## Surface energy, minimum direct gap, mean nearest-neighbour distance and ionisation energy of films that contain aluminium

The table below lists surface energy, minimum direct gap, mean nearest-neighbour distance and ionisation energy for 12 films that contain aluminium, calculated with PBEsol in GPAW.

```
crystal           crystal structure    film  surface energy (J/m²)  minimum direct gap (eV)  mean nearest-neighbour distance (Å)  ionisation energy (eV)
TaAlO4(110)                  I4_1md   6.9 Å                   1.27                    3.383                                1.874                    8.00
AlN(110)                zinc blende  15.5 Å                   2.42                    2.820                                1.872                    5.74
Al3AsP2(100)                   Imm2   7.8 Å                   0.91                    1.482                                2.357                    5.65
AlAs(11-20)                wurtzite   8.1 Å                   0.73                    1.621                                2.429                    5.54
AlBN2(11-20)                    R3m   5.7 Å                   0.92                    2.836                                1.550                    5.35
Al2InAs3(11-20)                P3m1   6.2 Å                   0.73                    0.500                                2.477                    5.25
AlGeP(11-20)                   P3m1   7.8 Å                   1.00                    0.590                                2.361                    5.15
AlGaInAs3(11-20)               P3m1   6.2 Å                   0.68                    0.579                                2.481                    5.14
GaAlSb2(11-20)                  R3m   4.3 Å                   0.51                    1.353                                2.609                    5.01
AlGa2SbAs2(100)              Pmn2_1   8.2 Å                   0.64                    1.008                                2.480                    4.96
AlInBiP(11-20)                  R3m   8.6 Å                   0.49                    0.856                                2.493                    4.73
Al2TeC(11-20)                   R3m   7.2 Å                   0.60                    0.878                                2.092                    4.71
```

On the whole, the ionisation energy rises with the surface energy: where the surface energy is higher, the ionisation energy is mostly higher too. Compare AlGeP(11-20) and AlAs(11-20): surface energy 1.00 J/m² and 0.73 J/m², ionisation energy 5.15 eV and 5.54 eV. Here the crystal with the higher surface energy has the lower ionisation energy, against the trend.